Computed distance to the site's neighbours, change in volume per atom and maximum gap near the Fermi level of sodium-doped crystals

Let's start with the table. It holds the distance to the site's neighbours, change in volume per atom and maximum gap near the Fermi level of 21 sodium-doped crystals, all computed with r2SCAN in the unnamed code.

```
crystal,crystal structure,defect,mean distance to neighbours (Å),change in volume (%),max. gap near the Fermi level (eV)
MgAl2O4,Cmcm,"Na-doped, cell of 42 atoms",2.232,1.04,5.733
Si3N4,P31c,"Na-doped, cell of 56 atoms",2.077,2.52,4.253
LiTaO3,R3c,"Na-doped, cell of 40 atoms",2.305,2.04,4.240
Mg2PN3,Cmc2_1,"Na-doped, cell of 48 atoms",2.275,1.00,4.205
AlN,wurtzite,"Na-doped, cell of 48 atoms",2.196,1.88,3.791
Mg2ZnO3,P-3m1,"Na-doped, cell of 24 atoms",2.226,1.49,3.705
LiO,P6_3/mmc,"Na-doped, cell of 72 atoms",2.234,1.67,2.811
BaTiO3,R3m,"Na-doped, cell of 45 atoms",2.839,-1.22,2.739
SrTiO3,I4/mcm,"Na-doped, cell of 40 atoms",2.142,2.96,2.344
GeO2,P4_2/mnm,"Na-doped, cell of 48 atoms",2.095,2.52,2.127
InGaZnO4,R3m,"Na-doped, cell of 49 atoms",2.363,0.11,2.000
AgI,zinc blende,"Na-doped, cell of 32 atoms",3.028,1.31,1.927
ZnTe,wurtzite,"Na-doped, cell of 36 atoms",2.884,1.56,1.755
CdS,zinc blende,"Na-doped, cell of 32 atoms",2.662,0.49,1.689
CdTe,zinc blende,"Na-doped, cell of 32 atoms",2.966,0.66,1.278
Mg2InSbN4,Pmn2_1,"Na-doped, cell of 64 atoms",2.300,0.93,1.076
SnS,Pnma,"Na-doped, cell of 32 atoms",2.803,-2.26,0.971
BaCuSi2P3,P2_1/m,"Na-doped, cell of 42 atoms",3.368,-1.34,0.715
Sc4C3,I-43d,"Na-doped, cell of 28 atoms",2.452,0.00,0.644
VAg3Te4,P-43m,"Na-doped, cell of 32 atoms",2.942,3.67,0.514
InCdAgSe3,Cm,"Na-doped, cell of 36 atoms",2.766,0.22,0.377
```

The distance to the site's neighbours and the maximum gap near the Fermi level mostly pull in opposite directions here. Where the distance to the site's neighbours is larger, the maximum gap near the Fermi level is usually smaller. Na-doped LiTaO3 and Na-doped GeO2 go against the trend. Na-doped LiTaO3 has the larger distance to the site's neighbours of the two (2.305 Å versus 2.095 Å), but its maximum gap near the Fermi level of 4.240 eV is larger than the 2.127 eV we get for Na-doped GeO2. Comparing Na-doped BaTiO3 with Na-doped Mg2InSbN4 likewise goes against the trend. With 2.839 Å, Na-doped BaTiO3 has a larger distance to the site's neighbours than Na-doped Mg2InSbN4 at 2.300 Å, but Na-doped BaTiO3 ends up with a maximum gap near the Fermi level of 2.739 eV, which is larger than the 1.076 eV we get for Na-doped Mg2InSbN4. Na-doped Mg2PN3 and Na-doped Mg2InSbN4 have nearly the same distance to the site's neighbours, 2.275 Å and 2.300 Å, but their maximum gap near the Fermi level differs clearly: 4.205 eV against 1.076 eV.